Table of density of states near the Fermi level and work function for films that contain tungsten

We look at 15 films that contain tungsten. The table gives their density of states near the Fermi level and work function. The values were calculated in the unnamed code with HSE06. The atomic positions and cells had already been relaxed with PBEsol.

```
crystal                             film  DOS within 0.2 eV of the Fermi level (states/eV per atom)  work function (eV)
W2Ge3As(101)     12 Å, As at the surface                                                      0.222               4.829
WGe2(101)        12 Å, Ge at the surface                                                      0.320               4.918
W2SiGe3(101)     12 Å, Si at the surface                                                      0.341               5.123
AlW2Ge3(101)     12 Å, Al at the surface                                                      0.414               4.441
NbW8(100)         10 Å, W at the surface                                                      0.461               4.332
NbWSi(001)       10 Å, Si at the surface                                                      0.516               4.732
Ta10CuRuW8(110)   9 Å, Cu at the surface                                                      0.564               4.851
Ta10NiRuW8(110)   9 Å, Ni at the surface                                                      0.603               4.849
Ta10CoRuW8(110)   9 Å, Co at the surface                                                      0.614               4.853
Ta5RuW4(110)      9 Å, Ru at the surface                                                      0.619               4.838
Ta3WMo(100)       7 Å, Mo at the surface                                                      0.640               4.134
V7W2(111)          8 Å, W at the surface                                                      0.649               4.094
Ta4W(100)         7 Å, Ta at the surface                                                      0.651               4.080
Ta3NbW(100)       7 Å, Nb at the surface                                                      0.701               3.970
Ta3VW(100)         7 Å, V at the surface                                                      0.783               4.108
```

W2SiGe3(101) has the largest work function in the table, 5.123 eV. The smallest work function belongs to Ta3NbW(100), with 3.970 eV. As a rule, the work function is smaller in the crystals whose density of states near the Fermi level is higher. The rule is not strict. Compare Ta10CoRuW8(110) and AlW2Ge3(101). The density of states near the Fermi level is higher for Ta10CoRuW8(110), 0.614 states/eV per atom against 0.414 states/eV per atom. Still, the work function of Ta10CoRuW8(110) is larger, 4.853 eV against 4.441 eV. Compare Ta5RuW4(110) and NbW8(100) as well. The density of states near the Fermi level is 0.619 states/eV per atom for Ta5RuW4(110) and 0.461 states/eV per atom for NbW8(100). The higher density of states near the Fermi level thus belongs to Ta5RuW4(110). Even so, the work function of Ta5RuW4(110) (4.838 eV) is larger than that of NbW8(100) (4.332 eV). The mean work function is 4.848 eV for the 4 crystals that contain ruthenium. For the others it is 4.433 eV.